Table of density and mean nearest-neighbour distance for crystals that contain tin

In this round I calculated density and mean nearest-neighbour distance for 19 crystals that contain tin using UPET 0.3.1 with PET-OMat-S, and I list the values here.

| crystal | density (g/cm³) | mean nearest-neighbour distance (Å) |
|---|---|---|
| Ag3Pd3Sn2 (Pmm2) | 10.321 | 2.851 |
| CuAuSn2 (P-3m1) | 9.563 | 2.725 |
| In2Ag9Sn (P-3m1) | 9.534 | 2.994 |
| Ni4Ag5Sn3 (P3m1) | 9.530 | 2.667 |
| CuPd2Sn (P-6m2) | 8.948 | 2.631 |
| ZrNi2Sn (Heusler) | 8.694 | 2.728 |
| Ta2Ge2SnC (I-4m2) | 8.065 | 2.362 |
| La3Sn (Cu3Au type) | 6.938 | 3.565 |
| Zr6SiSnB (P-62m) | 6.575 | 2.734 |
| Zn3SnTe4 (P4/mmm) | 6.482 | 2.874 |
| SnTe2 (Fd-3m) | 6.239 | 2.992 |
| SiGe2Sn3C2 (Cmm2) | 5.605 | 2.185 |
| Sn3As2 (Pn-3m) | 5.321 | 2.949 |
| MgSnPbS3 (P3m1) | 5.316 | 2.801 |
| Si3Ge4Sn2C (Imm2) | 4.725 | 2.363 |
| CrAgSnS4 (P2/m) | 4.538 | 2.507 |
| Rb2CdSnI6 (P4/m) | 4.319 | 3.212 |
| Si10Ge5Sn (P1) | 3.569 | 2.395 |
| Si10GeSn (Cm) | 3.006 | 2.392 |

The values of density do not follow the mean nearest-neighbour distance in any obvious way. Of the crystals in the table, La3Sn has the largest mean nearest-neighbour distance (3.565 Å) and SiGe2Sn3C2 the smallest mean nearest-neighbour distance (2.185 Å).